For 9 crystals of space group I4/mmm, PBE calculations in Quantum ESPRESSO yield the density, mean nearest-neighbour distance and formation energy shown in the table.

| crystal | density (g/cm³) | mean nearest-neighbour distance (Å) | formation energy (eV/atom) |
|---|---|---|---|
| Ba2Sc2CuO6 | 5.2 | 2.070 | −2.3749 |
| Sr2MoO4 | 5.6 | 2.143 | −2.4923 |
| HfTi2Si2 | 6.6 | 2.529 | −0.6170 |
| VSi2 | 4.6 | 2.565 | −0.4155 |
| YAl8Ni4 | 4.8 | 2.581 | −0.5890 |
| CuPdSn | 9.3 | 2.684 | −0.2607 |
| Pt2Ru3 | 15.9 | 2.695 | 0.0209 |
| LaScSi | 4.6 | 2.995 | −0.6179 |
| SrMnSn2 | 5.5 | 2.996 | −0.1825 |

Pt2Ru3 has the highest formation energy in the table, at 0.0209 eV/atom, and Sr2MoO4 the lowest, at −2.4923 eV/atom. Crystals with a higher formation energy mostly have a larger mean nearest-neighbour distance as well. Compare VSi2 and LaScSi. The formation energy of VSi2 is higher, −0.4155 eV/atom against −0.6179 eV/atom, yet its mean nearest-neighbour distance of 2.565 Å is smaller than the 2.995 Å of LaScSi.